For each of 8 crystals of space group I4/mmm that contain boron, the following table gives the formation energy, Poisson's ratio and elastic constant C33 as calculated with PET-OMat-S in UPET 0.3.1.

\begin{tabular}{lrrr}
\hline
crystal & formation energy (eV/atom) & Poisson's ratio & C33 (GPa) \\
\hline
BaZn2B2 & 0.41 & 0.2201 & 73.83 \\
BaGa2B2 & 0.28 & 0.2298 & 66.86 \\
LaMo2B2 & -0.10 & 0.2451 & 154.13 \\
BaPt2B2 & -0.34 & 0.2742 & 193.56 \\
MgFe2B2 & -0.17 & 0.2934 & 349.81 \\
Li2YB2C & -0.21 & 0.2951 & 176.97 \\
LuFe2B2C & -0.41 & 0.2958 & 380.89 \\
YAg2B2C & -0.06 & 0.4034 & 234.97 \\
\hline
\end{tabular}

- Crystals with a higher elastic constant C33 tend to have a lower formation energy.
- Compared with BaPt2B2, MgFe2B2 has a higher elastic constant C33 (349.81 GPa vs. 193.56 GPa) and still a higher formation energy (-0.17 eV/atom vs. -0.34 eV/atom), contrary to the trend.
- At the upper end of the range of formation energy lies BaZn2B2 with 0.41 eV/atom, and at the lower end LuFe2B2C with -0.41 eV/atom.